### Computed ionisation energy, minimum direct gap and electron affinity for films with (100) faces that contain germanium

The table below lists the ionisation energy, minimum direct gap and electron affinity of 18 films with (100) faces that contain germanium, all calculated with PBEsol in VASP 6.6.1.

| crystal | crystal structure | film | ionisation energy (eV) | minimum direct gap (eV) | electron affinity (eV) |
|---|---|---|---|---|---|
| SiGeSn(100) | C2/m | 18.6 Å, H-capped | 4.307 | 0.47 | 4.08 |
| Si2Ge3Sn(100) | I-4m2 | 8.1 Å, H-capped | 4.352 | 0.80 | 3.55 |
| MgGeO3(100) | C2/m | 5.3 Å | 6.511 | 1.90 | 4.64 |
| GeSn4Te5(100) | I4 | 14.7 Å | 4.322 | 0.45 | 3.89 |
| GeSn(100) | Pmma | 6.5 Å, H-capped | 4.559 | 1.18 | 3.70 |
| Si3GeC2(100) | C2 | 9.9 Å | 5.244 | 0.52 | 4.73 |
| HgGeSe2(100) | Pmn2_1 | 9.8 Å | 5.245 | 0.55 | 5.00 |
| SiGe4(100) | C2/m | 5.7 Å, H-capped | 4.916 | 1.62 | 3.39 |
| SiGe4Sn(100) | Imm2 | 8.2 Å, H-capped | 4.432 | 0.70 | 3.73 |
| CaLi2GeO4(100) | I-42m | 7.7 Å | 7.061 | 3.43 | 3.63 |
| ZrGeO4(100) | I-4m2 | 5.7 Å | 6.407 | 2.79 | 3.74 |
| Mg2SiGeO6(100) | – | 10 Å, Ge at the surface | 6.677 | 2.67 | 4.01 |
| SiGe2Sn(100) | Pmn2_1 | 6.2 Å, H-capped | 4.659 | 1.34 | 3.37 |
| Si2Ge2SnC(100) | Imm2 | 3.8 Å | 4.962 | 1.16 | 4.16 |
| SiGe3(100) | P-4m2 | 13.9 Å, H-capped | 4.332 | 0.76 | 3.57 |
| SiGeO4(100) | Cmmm | 12.1 Å | 8.052 | 2.78 | 5.28 |
| Si3Ge(100) | Pmn2_1 | 3.9 Å, H-capped | 5.014 | 2.02 | 2.99 |
| GePbSeS(100) | Pmn2_1 | 4.0 Å | 4.749 | 1.37 | 3.64 |

In most cases, the crystals with a larger minimum direct gap also show a higher ionisation energy. Exceptions exist. For GeSn(100), the minimum direct gap is 1.18 eV and the ionisation energy 4.559 eV, for Si3GeC2(100) they are 0.52 eV and 5.244 eV, so the minimum direct gap of GeSn(100) is larger while its ionisation energy is lower. SiGe2Sn(100) also breaks the pattern relative to HgGeSe2(100). With 1.34 eV, its minimum direct gap is larger than the 0.55 eV of HgGeSe2(100), while its ionisation energy is lower, at 4.659 eV compared with 5.245 eV. At the top end of the ionisation energy range sits SiGeO4(100) with 8.052 eV, and at the bottom end sits SiGeSn(100) with 4.307 eV. ZrGeO4(100) and SiGeO4(100) have nearly the same minimum direct gap (2.79 eV and 2.78 eV), but their ionisation energy differs clearly: 6.407 eV against 8.052 eV.